Using SIESTA with vdW-DF-C09, the volume per atom, density and formation energy were calculated for 9 crystals of space group Pm, and the table below presents them side by side. The mean atomic mass given in the table is not a result of the calculations but follows directly from the chemical formula.

| crystal | volume per atom (Å³) | density (g/cm³) | mean atomic mass (u) | formation energy (eV/atom) |
|---|---|---|---|---|
| BaZrAl4Si3Ge | 21.0 | 3.9 | 49.34 | -0.25 |
| Sr4Ca4GeSn3 | 32.7 | 4.0 | 78.30 | -0.80 |
| Ta3VS10 | 26.0 | 4.2 | 65.31 | -0.79 |
| TaNb2VO10 | 13.4 | 5.1 | 41.26 | -2.80 |
| GaSb3Te5Se | 30.4 | 6.3 | 115.20 | -0.18 |
| WMoO6 | 12.3 | 6.4 | 46.97 | -2.18 |
| GaInAg7Au | 17.3 | 10.9 | 113.66 | 0.00 |
| InAg7AuPb | 18.7 | 11.3 | 127.41 | 0.10 |
| PdPtGe | 15.3 | 13.6 | 124.71 | -0.45 |

The two ends of the table in formation energy are InAg7AuPb, with 0.10 eV/atom, and TaNb2VO10, with -2.80 eV/atom, the former having the highest formation energy and the latter the lowest formation energy. Crystals with a higher mean atomic mass tend to have a higher formation energy as well, although this is a tendency rather than a strict rule. A counterexample is provided by Sr4Ca4GeSn3, whose mean atomic mass of 78.30 u is higher than the 49.34 u of BaZrAl4Si3Ge, while its formation energy (-0.80 eV/atom) is nevertheless lower than the -0.25 eV/atom of BaZrAl4Si3Ge.